### Calculated density of states near the Fermi level, substitution energy and distance to the site's neighbours of potassium-doped crystals

Below are the density of states near the Fermi level, substitution energy and distance to the site's neighbours of 7 potassium-doped crystals. They were calculated, not measured. The method was PBEsol, and the program was the unnamed code.

```
crystal,crystal structure,defect,DOS within 0.4 eV of the Fermi level (states/eV per atom),substitution energy (eV),mean distance to neighbours (Å)
Ba2SrSi6,P-1,"K-doped, cell of 36 atoms",0.3,1.52,3.653
CsAgF3,I4/mcm,"K-doped, cell of 30 atoms",0.2,0.21,3.055
MoP,WC type,"K-doped, cell of 36 atoms",0.4,5.41,2.599
SrPt3P,P4/nmm,"K-doped, cell of 30 atoms",0.4,2.34,3.258
Ba3Al3Ga2,P6_3/mmc,"K-doped, cell of 32 atoms",0.5,1.33,3.522
CsMn2P2,I4/mmm,"K-doped, cell of 25 atoms",0.7,0.20,3.771
SrRuO3,Imma,"K-doped, cell of 30 atoms",0.6,2.98,2.651
```

The densities of states near the Fermi level and the distances to the site's neighbours of these crystals appear unrelated. K-doped CsMn2P2 has the highest density of states near the Fermi level of the table, 0.7 states/eV per atom. K-doped CsAgF3 has the lowest, 0.2 states/eV per atom.

Defect charge: neutral. Reference for exchanged atoms: the pure elements.